## Table of minimum direct gap and mean nearest-neighbour distance, crystals that contain cadmium

This table covers 10 crystals that contain cadmium. The columns give minimum direct gap and mean nearest-neighbour distance, calculated with r2SCAN+rVV10 in the unnamed code.

| crystal | minimum direct gap (eV) | mean nearest-neighbour distance (Å) |
|---|---|---|
| CdPbI4 (P3m1) | 2.703 | 3.117 |
| CdI2 (CdI2 type) | 3.116 | 2.995 |
| CdPbS2 (I4/mcm) | 0.314 | 2.718 |
| CdBiClO2 (Cmcm) | 2.122 | 2.426 |
| Ca3CdO4 (P4/mmm) | 2.774 | 2.354 |
| CdSnO2 (P4/nmm) | 1.313 | 2.214 |
| Mg2ZnCdO4 (P4/mmm) | 3.069 | 2.192 |
| CdSnO2 (P2_1/m) | 1.264 | 2.109 |
| ZnCd2O3 (Imm2) | 0.172 | 2.037 |
| CdSO4 (Pmn2_1) | 4.391 | 1.605 |

The mean nearest-neighbour distance is largest for CdPbI4 (3.117 Å) and smallest for CdSO4 (1.605 Å). No clear link between the mean nearest-neighbour distance and the minimum direct gap appears here. For CdSnO2 (P4/nmm) and Mg2ZnCdO4, the mean nearest-neighbour distance is close: 2.214 Å and 2.192 Å. The minimum direct gap, however, is 1.313 eV for CdSnO2 (P4/nmm) and 3.069 eV for Mg2ZnCdO4.